# Table of defect formation energy, outward shift of the neighbours and maximum shift of a host atom for point defects in crystals that contain selenium

The table lists the defect formation energy, outward shift of the neighbours and maximum shift of a host atom of 11 point defects in crystals that contain selenium, calculated with PBEsol in VASP.

```
crystal      crystal structure                                                      defect  defect formation energy (eV)  mean outward shift of neighbours (Å)  max. shift of a host atom (Å)
ZnHg4Se5                   R3m                  Se vacancy (site 2 of 5), cell of 29 atoms                          1.52                                  -0.2                            1.9
Cd3TeSeS                  P3m1                                Te vacancy, cell of 23 atoms                          2.06                                  -0.3                            0.6
CdHgTeSe                  P3m1                         Hg-on-Se antisite, cell of 36 atoms                          2.54                                   0.2                            0.5
BiSeCl                    Pnma                                Se vacancy, cell of 23 atoms                          1.39                                  -0.2                            0.4
CuSe2                     Pnnm                         Cu-on-Se antisite, cell of 24 atoms                          1.47                                   0.0                            0.2
Zn3Cd2Se2S3                R3m                  Zn vacancy (site 3 of 3), cell of 29 atoms                          3.48                                  -0.1                            0.2
Mn2SeS                    R-3m                                Mn vacancy, cell of 27 atoms                          0.37                                   0.1                            0.1
Zn2SeS                     R3m            Se-on-S antisite (site 2 of 2), cell of 32 atoms                          0.29                                   0.1                            0.1
BeCd3Se2S2                P3m1  S-on-Se antisite (next to 3 Be and 1 Cd), cell of 32 atoms                          0.00                                  -0.1                            0.1
Al8Te4SeS3                   –    Se-on-Te antisite (site 1 of 2), sheet, cell of 32 atoms                         -0.98                                  -0.1                            0.1
GeSb2Te2Se2               R-3m                         Se-on-Te antisite, cell of 28 atoms                          0.01                                   0.0                            0.1
```

The Zn vacancy in Zn3Cd2Se2S3 has the highest defect formation energy, 3.48 eV, and the Se-on-Te antisite in Al8Te4SeS3 the lowest, -0.98 eV. Crystals with a larger maximum shift of a host atom mostly have a higher defect formation energy as well.

Against this tendency, the Se vacancy in ZnHg4Se5 has a larger maximum shift of a host atom than the Zn vacancy in Zn3Cd2Se2S3 (1.9 Å against 0.2 Å) and yet a lower defect formation energy (1.52 eV against 3.48 eV). Averaged over the 4 crystals that contain cadmium, the defect formation energy is 2.02 eV, against 0.58 eV for the others. The energies given are for neutral defects whose atoms come from or go to the pure elements.